### Crystals that contain oxygen and their net spin moment per atom, volume per atom and band gap on the k-point mesh

So far, 8 crystals that contain oxygen have been calculated with PBE+U in VASP 6.6.1, and their net spin moment per atom, volume per atom and band gap on the k-point mesh are listed in the table. Zero stands for any gap under 0.1 eV. The mean atomic mass is not a calculated result but follows from the formula. Some of these crystals exist only on paper, and calculations like these do not tell whether all of them can be made.

| crystal | structure | mean atomic mass (u) | net moment per atom (μB) | volume per atom (Å³) | gap on the k-point mesh (eV) |
|---|---|---|---|---|---|
| Rb4Co2NiO6 | P-1 | 47 | 0.00 | 19.16 | 1.83 |
| Rb2FeSi2O6 | C222_1 | 34 | 0.36 | 16.41 | 2.66 |
| Mn3NiAs2O9 | C2 | 34 | 0.00 | 13.14 | 1.49 |
| Cr2Sn2O7 | I4_1/amd | 41 | 0.00 | 11.77 | 1.22 |
| NaSrV2O6 | P4/mmm | 31 | 0.10 | 11.30 | 0.00 |
| Na4Cr5O12 | P-3 | 26 | 0.48 | 10.92 | 0.00 |
| Mn4BO7 | P6_3 | 29 | 1.42 | 10.75 | 0.00 |
| Li3Co4SbO8 | C2/m | 32 | 0.00 | 9.85 | 1.71 |

Looking across the table, mean atomic mass tends to fall as net spin moment per atom rises, although the trend is not strict. Against this trend, Rb2FeSi2O6 has a larger net spin moment per atom than Li3Co4SbO8 (0.36 μB and 0.00 μB), but its mean atomic mass of 34 u is higher than the 32 u of Li3Co4SbO8.